**Crystals of space group R3 that contain sulfur and their shear modulus and volume per atom**

In this section I turn to 9 crystals of space group R3 that contain sulfur. Their shear modulus and volume per atom, as listed below, come from calculations with MACE-MPA-0 that I carried out in MACE 0.3.16. Unlike the other columns, the mean atomic mass requires no calculation of the kind described here, since it is fixed by the formula.

| crystal | shear modulus (GPa) | volume per atom (Å³) | mean atomic mass (u) |
|---|---|---|---|
| Ni4P3S5 | 60.01 | 14.60 | 40.7 |
| Zr4TeS3O4 | 40.37 | 16.26 | 54.4 |
| Al3GaS6 | 39.44 | 17.90 | 34.3 |
| Al3InS6 | 38.28 | 18.74 | 38.8 |
| Sc2AlInS6 | 32.39 | 20.59 | 42.4 |
| ScAlGaInS6 | 27.86 | 19.97 | 44.9 |
| MnSnS3 | 21.70 | 21.97 | 54.0 |
| Pd4SeS7 | 16.42 | 17.81 | 60.8 |
| Pd4Te3S5 | 14.80 | 20.40 | 80.7 |

There is a tendency, though not a strict one, for the shear modulus to decrease as the mean atomic mass increases. A counterexample: Zr4TeS3O4 (mean atomic mass 54.4 u, shear modulus 40.37 GPa) and Sc2AlInS6 (mean atomic mass 42.4 u, shear modulus 32.39 GPa). The mean atomic mass of Zr4TeS3O4 is higher, yet its shear modulus is higher. Ni4P3S5 and Al3GaS6 also run against the tendency: the mean atomic mass is 40.7 u for Ni4P3S5 and 34.3 u for Al3GaS6, yet the shear modulus is 60.01 GPa for Ni4P3S5 and 39.44 GPa for Al3GaS6, so the shear modulus of Ni4P3S5 is higher. The shear modulus ranges from 14.80 GPa for Pd4Te3S5 to 60.01 GPa for Ni4P3S5. Similar mean atomic masses do not imply similar shear moduli, as Zr4TeS3O4 and MnSnS3 show: 54.4 u and 54.0 u in mean atomic mass, but 40.37 GPa and 21.70 GPa in shear modulus.